### Calculated outward shift of the neighbours, defect formation energy and maximum shift of a host atom of point defects in crystals that contain silicon

Each row of the table is one of 10 point defects in crystals that contain silicon. The columns give the outward shift of the neighbours, defect formation energy and maximum shift of a host atom. All entries were obtained with PET-OMat-S in UPET 0.3.1.

| crystal | crystal structure | defect | mean outward shift of neighbours (Å) | defect formation energy (eV) | max. shift of a host atom (Å) |
|---|---|---|---|---|---|
| TiPtSi2 | Pm | Pt-on-Ti antisite (site 2 of 4), cell of 32 atoms | -0.01 | -0.6 | 0.1 |
| Ti3TaSi4 | Pmmm | Ti-on-Ta antisite, cell of 32 atoms | -0.02 | -0.6 | 0.0 |
| SiGe15 | P3m1 | Si-on-Ge antisite (site 4 of 15), cell of 48 atoms | -0.05 | -0.1 | 0.1 |
| NbNiSi | half-Heusler | Ni-on-Nb antisite, cell of 24 atoms | 0.06 | 0.0 | 0.1 |
| Si2GeC | Pm | Ge vacancy (site 3 of 3), cell of 23 atoms | -0.24 | 1.3 | 0.4 |
| TiCoSi2Ge2 | R3m | Co-on-Ti antisite, cell of 24 atoms | -0.05 | 1.4 | 0.1 |
| ZrTiSi4 | Amm2 | Si vacancy (site 4 of 4), cell of 53 atoms | -0.02 | 1.5 | 0.1 |
| Si2Ge | P3m1 | Si vacancy (site 8 of 8), cell of 47 atoms | -0.17 | 2.6 | 0.4 |
| Si7Ge3 | Cm | Ge vacancy (site 2 of 3), cell of 29 atoms | -0.35 | 3.0 | 0.4 |
| Si4Ge | Imma | Si vacancy (site 2 of 4), cell of 29 atoms | -0.20 | 3.1 | 0.3 |

- In most pairs of crystals, the one with the larger outward shift of the neighbours has the smaller maximum shift of a host atom.
- An exception appears with the Ni-on-Nb antisite in NbNiSi and the Ti-on-Ta antisite in Ti3TaSi4. With 0.06 Å, the Ni-on-Nb antisite in NbNiSi has the larger outward shift of the neighbours, while the Ti-on-Ta antisite in Ti3TaSi4 has -0.02 Å. The maximum shift of a host atom of the Ni-on-Nb antisite in NbNiSi, 0.1 Å, is larger than the 0.0 Å of the Ti-on-Ta antisite in Ti3TaSi4.
- The mean outward shift of the neighbours is -0.18 Å for the 6 crystals that contain germanium. For the rest it is 0.00 Å.
- No crystal in the table exceeds the outward shift of the neighbours of the Ni-on-Nb antisite in NbNiSi, which is 0.06 Å. None falls below that of the Ge vacancy in Si7Ge3, which is -0.35 Å.

The energies are for neutral defects. The pure elements serve as the source and sink of exchanged atoms.